The table below lists the elastic constant C13 and transverse speed of sound of 9 crystals that contain palladium, which we calculate with PET-OMat-S in UPET.

```
crystal      structure  C13 (GPa)  transverse speed of sound (km/s)
Fe2Ni2Pd5Si     P4/mmm        137                             2.410
Al2AgPdSn2       P-6m2         47                             1.271
MnFe3Ni3Pd        P4mm        160                             2.914
NiPd2Sn         P4/mmm        121                             2.347
MnCo2Pd2           R3m         94                             2.377
NiPdBi2          P-3m1         67                             1.668
In2AuPd2          P3m1         68                             1.429
HgPd            P4/mmm        101                             1.502
CoNiPd            P3m1        102                             2.869
```

As a rule, where the elastic constant C13 is higher, the transverse speed of sound is higher too. One departure is seen for Fe2Ni2Pd5Si, whose elastic constant C13 of 137 GPa is higher than the 102 GPa of CoNiPd, while its transverse speed of sound of 2.410 km/s is lower than the 2.869 km/s of CoNiPd. For transverse speed of sound, the values run between 1.271 km/s for Al2AgPdSn2 and 2.914 km/s for MnFe3Ni3Pd.